The minimum direct gaps of crystals that contain silicon from calculation

For 11 crystals that contain silicon, the minimum direct gaps given below were calculated with LDA (VWN) in FLEUR MaX-R8.1. Structural relaxation preceded these calculations and used PBEsol. The mean atomic mass is not a calculated result but follows directly from the chemical formula.

| crystal | structure | minimum direct gap (eV) | mean atomic mass (u) |
|---|---|---|---|
| MgSiO3 | R3c | 5.52 | 20 |
| Si3N4 | P6_3/m | 4.35 | 20 |
| Si3GeO8 | C2/m | 3.82 | 24 |
| Si5GeN8 | F-43m | 3.46 | 23 |
| HfSi5N8 | F-43m | 3.35 | 31 |
| Si2GeN4 | R3m | 2.50 | 26 |
| Si2GeSnO8 | Cmm2 | 2.39 | 31 |
| Si3GeC4 | Pmm2 | 1.45 | 26 |
| Si3PbC4 | Pmm2 | 1.17 | 42 |
| Si5Ge3 | P-43m | 0.40 | 45 |
| RuSi | P2_13 | 0.32 | 65 |

The minimum direct gap broadly decreases as the mean atomic mass increases across the table. One departure from this trend concerns HfSi5N8 and Si3GeC4. Although the mean atomic mass of HfSi5N8 is higher (31 u versus 26 u), its minimum direct gap is larger (3.35 eV versus 1.45 eV).

MgSiO3 has the largest minimum direct gap in the table, at 5.52 eV, and RuSi the smallest, at 0.32 eV. A mean minimum direct gap of 3.91 eV is found for the 3 crystals that contain oxygen, compared with 2.12 eV for all others.